# Computed minimum optical phonon frequency, maximum zone-centre phonon frequency without LO shift and Young's modulus for a set of crystals of space group Pmm2

The table lists the minimum optical phonon frequency, maximum zone-centre phonon frequency without LO shift and Young's modulus of 16 crystals of space group Pmm2, which I calculated with PBEsol in the unnamed code.

| crystal | min. optical phonon at Γ (cm⁻¹) | max. phonon at Γ, no LO shift (cm⁻¹) | Young's modulus (GPa) |
|---|---|---|---|
| Si5Sn3 | 39 | 431 | 92.9 |
| AlTlAsP | 58 | 400 | 80.3 |
| AlGaPN | 151 | 573 | 164.0 |
| InCuAg2 | 72 | 186 | 73.9 |
| Cd3HgTe3S | 23 | 260 | 38.5 |
| Ge7Pb | 39 | 274 | 89.4 |
| ZnCuAgPt | 80 | 203 | 104.0 |
| AlInAsP | 77 | 399 | 89.8 |
| Ta2WMoP4 | 74 | 427 | 351.4 |
| Ta2SiC | 108 | 609 | 233.9 |
| PtRuW2 | 92 | 202 | 429.3 |
| CuPtMo2 | 91 | 238 | 231.1 |
| AlCuRh2 | 112 | 333 | 237.9 |
| Al5InAs6 | 50 | 374 | 94.5 |
| NbWSiC | 105 | 659 | 244.5 |
| Al5InP6 | 66 | 452 | 110.4 |

The highest Young's modulus I found is that of PtRuW2 (429.3 GPa). The lowest Young's modulus is that of Cd3HgTe3S (38.5 GPa). Most crystals with a higher minimum optical phonon frequency also have a higher Young's modulus. This does not hold for AlGaPN and Ta2WMoP4. With 151 cm⁻¹ against 74 cm⁻¹, AlGaPN has the higher minimum optical phonon frequency, yet its Young's modulus is lower: 164.0 GPa against 351.4 GPa. Averaged over the 3 crystals that contain tungsten, the Young's modulus is 341.7 GPa, against 126.2 GPa for the rest. PtRuW2 and CuPtMo2 have nearly the same minimum optical phonon frequency (92 cm⁻¹ and 91 cm⁻¹) but clearly different Young's moduli (429.3 GPa and 231.1 GPa).